## Crystals of four elements: transverse speed of sound, elastic constant C44 and elastic constant C33

Calculations with SevenNet-0+D3(BJ) in SevenNet gave the transverse speed of sound, elastic constant C44 and elastic constant C33 of 14 crystals of four elements. The table below shows the results.

```
crystal             transverse speed of sound (km/s)  C44 (GPa)  C33 (GPa)
ScTaGe2O8 (I-4m2)                               3.62       69.0      416.5
Hf2SiSnO8 (I-4m2)                               2.99       43.0      409.2
Y4Zr3HfO14 (R-3m)                               3.78       89.8      282.7
Mg2TiSiO6 (R3)                                  4.80       79.2      281.1
Sr2TaInO6 (P4/mmm)                              3.26       47.7      267.0
Mg2SiSnO6 (R3)                                  4.19       69.3      240.3
Cd2SiGeO6 (R3)                                  2.83       30.7      230.5
MgCdGe2O6 (R3)                                  3.38       50.4      230.3
SrTaNO2 (P4mm)                                  3.48       87.0      228.5
MgZnSn2O6 (R3)                                  3.02       44.5      199.3
MgCdSn2O6 (R3)                                  2.92       46.1      175.3
Al4GaSb2P3 (R3m)                                2.46       15.2      114.7
LaZnPO (P4/nmm)                                 2.52       39.0       99.3
Ca4SbAsO (I4mm)                                 2.48       19.1       69.2
```

The elastic constant C44 and the transverse speed of sound tend to rise together. A higher elastic constant C44 usually goes with a higher transverse speed of sound. Y4Zr3HfO14 goes against this tendency when set beside Mg2TiSiO6. Its elastic constant C44 is higher (89.8 GPa against 79.2 GPa). Its transverse speed of sound is lower (3.78 km/s against 4.80 km/s).

The mean transverse speed of sound is 3.66 km/s for the 5 crystals that contain magnesium. It is 3.05 km/s for the rest. Among these crystals, the transverse speed of sound is highest for Mg2TiSiO6 and lowest for Al4GaSb2P3. The values are 4.80 km/s and 2.46 km/s.